The lattice parameter c, density of states near the Fermi level, density and volume per atom of 6 crystals of space group P4/mmm that contain fluorine are given in the table below. None of these values is measured: each was calculated with SCAN in VASP.

| crystal | c (Å) | DOS within 0.2 eV of the Fermi level (states/eV per atom) | density (g/cm³) | volume per atom (Å³) |
|---|---|---|---|---|
| InH2F | 4.2756 | 0.06 | 3.770 | 14.96 |
| NbTeF2 | 5.3943 | 0.60 | 4.713 | 22.77 |
| NbSF2 | 4.7027 | 0.50 | 3.409 | 19.84 |
| NbSeF2 | 4.9558 | 0.53 | 4.165 | 20.92 |
| NbOF2 | 3.8747 | 0.51 | 3.711 | 16.43 |
| GaH2F | 3.9019 | 0.05 | 3.379 | 11.15 |

In most cases a higher density goes with a higher density of states near the Fermi level. InH2F goes against this. Its density is higher than that of NbSF2 (3.770 g/cm³ against 3.409 g/cm³), yet its density of states near the Fermi level is lower (0.06 states/eV per atom against 0.50 states/eV per atom). Going down the group in the series NbOF2 3.711 g/cm³, NbSF2 3.409 g/cm³, NbSeF2 4.165 g/cm³, NbTeF2 4.713 g/cm³, the density goes up at some steps and down at others. NbSF2 (density 3.409 g/cm³) and GaH2F (density 3.379 g/cm³) are nearly identical in density but not in density of states near the Fermi level, which is 0.50 states/eV per atom and 0.05 states/eV per atom respectively. NbTeF2 comes out with the highest density in the table, 4.713 g/cm³, whilst GaH2F has the lowest density, 3.379 g/cm³.